## Crystals with the zinc-blende structure, calculated mean nearest-neighbour distance and density

The table below lists mean nearest-neighbour distance and density for 14 crystals with the zinc-blende structure, calculated with PBEsol in GPAW. The mean atomic mass needs no calculation. It is fixed by the formula.

```
crystal  mean nearest-neighbour distance (Å)  density (g/cm³)  mean atomic mass (u)
LiCl                                    2.37             1.72                    21
MnSi                                    2.30             3.66                    42
CuS                                     2.23             4.68                    48
ZnS                                     2.32             4.21                    49
NbSi                                    2.47             4.33                    60
NbP                                     2.39             4.88                    62
InN                                     2.16             6.93                    64
NiSe                                    2.27             6.32                    69
AlIn                                    2.70             3.90                    71
SnP                                     2.65             4.36                    75
NaI                                     3.06             2.83                    75
AuS                                     2.42             8.69                   115
TlAs                                    2.69             7.70                   140
PbSe                                    2.93             6.11                   143
```

NaI has the largest mean nearest-neighbour distance, 3.06 Å, and InN the smallest, 2.16 Å. Mean nearest-neighbour distance generally follows mean atomic mass: crystals whose mean atomic mass is higher mostly have a larger mean nearest-neighbour distance. Compare InN and LiCl: InN has the higher mean atomic mass (64 u, 21 u), yet its mean nearest-neighbour distance of 2.16 Å is smaller than that of LiCl, 2.37 Å.